**Table of electronic permittivity, transverse speed of sound and bulk modulus for crystals of space group Fm-3m that contain fluorine**

For 8 crystals of space group Fm-3m that contain fluorine, the electronic permittivity, transverse speed of sound and bulk modulus were calculated with PBEsol using VASP 6.6.1. The results are given in the table below.

| crystal | electronic relative permittivity | transverse speed of sound (km/s) | bulk modulus (GPa) |
|---|---|---|---|
| Tl2SiF6 | 2.68 | 1.00 | 24.8 |
| Cs2SnF6 | 2.14 | 1.15 | 15.0 |
| Ag2SiF6 | 2.70 | 1.27 | 44.7 |
| Cs2SiF6 | 2.06 | 1.34 | 19.6 |
| Cs2NaInF6 | 2.38 | 2.06 | 38.8 |
| CsKMg2F6 | 2.30 | 3.30 | 72.6 |
| K2CaMgF6 | 2.10 | 3.36 | 63.1 |
| RbKMg2F6 | 2.17 | 3.59 | 74.0 |

Crystals with a higher transverse speed of sound generally had a higher bulk modulus, although the trend was not strict. For Cs2SnF6 and Tl2SiF6, the relation was reversed: Cs2SnF6 had the higher transverse speed of sound (1.15 km/s, compared with 1.00 km/s), yet its bulk modulus (15.0 GPa) was lower than that of Tl2SiF6 (24.8 GPa). Grouping the crystals showed that the 3 that contain potassium had an average bulk modulus of 69.9 GPa, while the remaining ones had an average of 28.6 GPa. The bulk modulus was highest for RbKMg2F6 (74.0 GPa) and lowest for Cs2SnF6 (15.0 GPa).